Results for sheets that contain selenium: ionisation energy, minimum direct gap and electron affinity

The following table holds the ionisation energy, minimum direct gap and electron affinity of 9 sheets that contain selenium. All values come from calculations with HSEsol in VASP. Before these calculations, we relax the crystal structures with PBE+D3(BJ).

| crystal | form | ionisation energy (eV) | minimum direct gap (eV) | electron affinity (eV) |
|---|---|---|---|---|
| PtSe2 | parallel, Se over a deeper Se | 5.253 | 1.28 | 4.62 |
| InSe | turned 180°, Se over Se | 6.266 | 1.96 | 4.36 |
| ZrSe2 | 5 layers | 5.996 | 1.73 | 5.22 |
| ZrHfSe4 | single layer | 6.038 | 1.04 | 5.04 |
| Sb2TeSe2 | 2 layers | 5.414 | 0.72 | 4.73 |
| GaSe | 3 layers | 5.798 | 2.00 | 3.82 |
| WMoSe4 | 3 layers | 5.374 | 1.77 | 3.91 |
| BiSbSe2I2 | 2 layers | 6.316 | 2.00 | 4.31 |
| As2Se3 | 2 layers | 5.644 | 2.00 | 3.87 |

The electron affinity spans from 3.82 eV for GaSe to 5.22 eV for ZrSe2. The minimum direct gap and the electron affinity tend to run in opposite directions: where the minimum direct gap is larger, the electron affinity is usually smaller. ZrSe2 departs from this tendency. Its minimum direct gap is larger than that of Sb2TeSe2 (1.73 eV against 0.72 eV), but its electron affinity is larger (5.22 eV against 4.73 eV).